For 9 crystals that contain nitrogen, we worked out the effective electron mass and minimum direct gap. The method was RPBE, and the program was GPAW 26.7.0. The table shows the values. The structures used here come from an earlier relaxation with PBEsol.

\begin{tabular}{lrrr}
\hline
crystal & structure & electron mass (mₑ) & minimum direct gap (eV) \\
\hline
Mg4SiGeSn2N8 & P1 & 0.22 & 1.9 \\
ScAlInN3 & P2\_1 & 0.46 & 2.8 \\
Sr2ZnN2 & I4/mmm & 0.36 & 0.9 \\
B2PN & P3m1 & 0.42 & 0.9 \\
SiGePbN4 & I2\_12\_12\_1 & 0.16 & 0.7 \\
YAlInN3 & P2\_1 & 0.39 & 2.3 \\
Si3N4 & P31c & 0.69 & 4.8 \\
Mg4Hf2SiGeN8 & P1 & 0.33 & 3.0 \\
ScAl2B3N6 & P31m & 0.82 & 3.7 \\
\hline
\end{tabular}

In most cases, a larger effective electron mass goes with a larger minimum direct gap. There may be exceptions. B2PN does not fit the trend when compared with Mg4Hf2SiGeN8. It has the larger effective electron mass of the two (0.42 mₑ and 0.33 mₑ). However, its minimum direct gap is smaller (0.9 eV and 3.0 eV). The effective electron mass is largest for ScAl2B3N6, at 0.82 mₑ. It is smallest for SiGePbN4, at 0.16 mₑ. The mean effective electron mass is 0.24 mₑ for the 3 crystals that contain germanium. It is 0.52 mₑ for the other crystals.